Results: mean nearest-neighbour distance, electron affinity and band gap of films that contain indium

This page collects the mean nearest-neighbour distance, electron affinity and band gap of 6 films that contain indium, as calculated with PBE in CP2K 2026.2.

| crystal | crystal structure | film | mean nearest-neighbour distance (Å) | electron affinity (eV) | band gap (eV) |
|---|---|---|---|---|---|
| InP(10-10) | wurtzite | 3.6 Å | 2.526 | 3.76 | 1.72 |
| AgInTe2(110) | I-42d | 4.6 Å | 2.764 | 3.91 | 1.52 |
| InCuSe2(110) | I-42d | 4.2 Å | 2.479 | 4.07 | 1.23 |
| In2PN(11-20) | P3m1 | 7.8 Å | 2.243 | 4.64 | 0.65 |
| InN(110) | – | 11 Å, In at the surface | 2.146 | 4.87 | 0.41 |
| ScInN2(11-20) | R-3m | 6.6 Å | 2.133 | 4.02 | 0.37 |

A larger mean nearest-neighbour distance tends to go with a larger band gap, although not in every case. Comparing AgInTe2(110) and InP(10-10) shows an exception. The mean nearest-neighbour distance is larger for AgInTe2(110) (2.764 Å) than for InP(10-10) (2.526 Å). The band gap, however, is smaller for AgInTe2(110) (1.52 eV) than for InP(10-10) (1.72 eV). Of the crystals in the table, 3 contain nitrogen. Their mean band gap is 0.48 eV, while that of the others is 1.49 eV.